For 8 crystals that contain bromine, the elastic constant C12 and mean nearest-neighbour distance below were calculated with PBE+D3 in CP2K. The mean atomic mass follows directly from the formula and is not a calculated value.

```
crystal	C12 (GPa)	mean atomic mass (u)	mean nearest-neighbour distance (Å)
Cs2IBr (P4/mmm)	5.3	118	3.91
Rb2IBr (P4/mmm)	4.3	94	3.74
AgBr (zinc blende)	31.3	94	2.69
Cs2CaZnBr6 (Fm-3m)	19.9	85	2.93
CuBr (zinc blende)	49.7	72	2.44
K2IBr (P4/mmm)	3.0	71	3.61
LiAgBrCl (P4/mmm)	29.6	58	2.76
LiBr (zinc blende)	19.8	43	2.50
```

As a tendency, the mean nearest-neighbour distance is smaller where the elastic constant C12 is higher. An exception: Cs2IBr has a higher elastic constant C12 than K2IBr (5.3 GPa against 3.0 GPa), and still its mean nearest-neighbour distance of 3.91 Å is larger than that of K2IBr, 3.61 Å. For the 3 crystals that contain iodine, the mean elastic constant C12 is 4.2 GPa. For the rest it is 30.1 GPa.